Density, elastic constant C12 and elastic constant C11 of crystals with the Heusler structure

Each of the 6 crystals with the Heusler structure in the table has its density, elastic constant C12 and elastic constant C11 listed, as calculated with CHGNet 0.3.0 in the chgnet package.

```
crystal	density (g/cm³)	C12 (GPa)	C11 (GPa)
LiGa2Ni	6.537	84	72.8
LiGa2Pd	7.025	73	54.9
LiGa2Ru	7.175	85	78.5
MnGaNi2	8.288	135	122.9
MnGaCo2	8.605	169	228.1
LiGa2Pt	9.636	101	73.0
```

Crystals with a higher density mostly have a higher elastic constant C12 as well. Compare LiGa2Pd with LiGa2Ni. With 7.025 g/cm³, LiGa2Pd has a higher density than LiGa2Ni (6.537 g/cm³), and still its elastic constant C12 of 73 GPa is lower than that of LiGa2Ni, which is 84 GPa. The density grows steadily along LiGa2Ni 6.537 g/cm³, LiGa2Pd 7.025 g/cm³, LiGa2Pt 9.636 g/cm³, where a single element is replaced by the next one down its group. For the density, the two ends of the table are LiGa2Ni at 6.537 g/cm³ and LiGa2Pt at 9.636 g/cm³.